Computed ionisation energy, minimum direct gap and electron affinity for films that contain aluminium

This table brings together 9 films that contain aluminium and their ionisation energy, minimum direct gap and electron affinity. The numbers come from HSE06@PBE calculations run in GPAW 26.7.0. The crystal structures had been relaxed beforehand with PBE.

\begin{tabular}{lrrrrr}
\hline
crystal & crystal structure & film & ionisation energy (eV) & minimum direct gap (eV) & electron affinity (eV) \\
\hline
YAlGaN3(100) & P2\_1 & 15.3 Å & 4.61 & 3.05 & 1.565 \\
AlBN2(11-20) & P3m1 & 5.7 Å & 5.94 & 3.53 & 2.412 \\
AlAs(10-10) & wurtzite & 14.0 Å & 5.72 & 2.31 & 3.558 \\
Al2Ga2AsP3(010) & Cm & 7.8 Å & 6.02 & 2.57 & 3.622 \\
AlInP2(11-20) & R3m & 8.1 Å & 5.94 & 2.42 & 3.767 \\
AlGaInN3(11-20) & P3m1 & 6.6 Å & 6.28 & 2.15 & 4.181 \\
Al4Ga6Sb5P5(11-20) & – & 9 Å, P at the surface & 5.25 & 1.02 & 4.295 \\
Al3Ga2Sb5(010) & Cm & 6.6 Å & 5.09 & 1.02 & 4.482 \\
AlInS3(10-10) & R-3 & 7.3 Å & 7.10 & 2.43 & 4.685 \\
\hline
\end{tabular}

A larger minimum direct gap mostly goes with a smaller electron affinity in this table, although the trend is not strict. Not all crystals follow this pattern. The minimum direct gap is larger for AlInS3(10-10) (2.43 eV) than for AlGaInN3(11-20) (2.15 eV), whereas the electron affinity of AlInS3(10-10) (4.685 eV) is larger than that of AlGaInN3(11-20) (4.181 eV). Of all the crystals in the table, AlInS3(10-10) has the largest electron affinity at 4.685 eV, while YAlGaN3(100) has the smallest electron affinity at 1.565 eV.